# Point defects in crystals that contain platinum: outward shift of the neighbours and defect formation energy

Listed here are 15 point defects in crystals that contain platinum together with their outward shift of the neighbours and defect formation energy, each value having been calculated at the PBEsol level in Quantum ESPRESSO.

| crystal | crystal structure | defect | mean outward shift of neighbours (Å) | defect formation energy (eV) |
|---|---|---|---|---|
| PtTe | R-3m | Te vacancy, cell of 27 atoms | -0.005 | 2.4 |
| Ti2Pt2SiGe | R3m | Pt vacancy (next to 3 Ge, 1 Si and 4 Ti), cell of 23 atoms | -0.136 | 3.2 |
| PdPtSiGe | Pmn2_1 | Pd vacancy, cell of 31 atoms | -0.092 | 1.5 |
| YPtBi | R3m | Pt-on-Y antisite, −1.5% biaxial strain in the (111) plane, cell of 24 atoms | -0.070 | 4.5 |
| PtMoO4 | Cmmm | Mo vacancy, cell of 23 atoms | 0.136 | 4.2 |
| PdPtGe | P-62m | Pt-on-Ge antisite (next to 3 Pd and 6 Pt), cell of 27 atoms | 0.086 | 3.3 |
| CaZrPt6B | P4mm | Ca vacancy, cell of 35 atoms | -0.035 | 3.8 |
| HgPt10Si2Pb | Pmmm | Pb-on-Pt antisite (site 3 of 4), cell of 28 atoms | 0.079 | 0.6 |
| PtRhO4 | Cmmm | Rh-on-Pt antisite, cell of 24 atoms | -0.010 | -1.1 |
| Nb3Pt | Pm-3n | Nb vacancy, cell of 31 atoms | -0.032 | 2.5 |
| Cu3Pt | Cu3Au type | Cu vacancy, cell of 31 atoms | -0.025 | 1.5 |
| BaPtSi3 | I4mm | Ba vacancy, cell of 24 atoms | -0.075 | 3.7 |
| CoPt | P4/mmm | Pt vacancy, cell of 31 atoms | -0.057 | 2.2 |
| CuPt2W | P4/mmm | W-on-Cu antisite, cell of 32 atoms | -0.010 | 1.3 |
| PdPt | R-3m | Pd-on-Pt antisite, cell of 32 atoms | 0.001 | 0.0 |

The defect formation energy ranges from -1.1 eV for the Rh-on-Pt antisite in PtRhO4 to 4.5 eV for the Pt-on-Y antisite in YPtBi. No clear relation between the outward shift of the neighbours and the defect formation energy appears in this table. The defects are neutral, and their energies refer to atoms exchanged with the pure elements.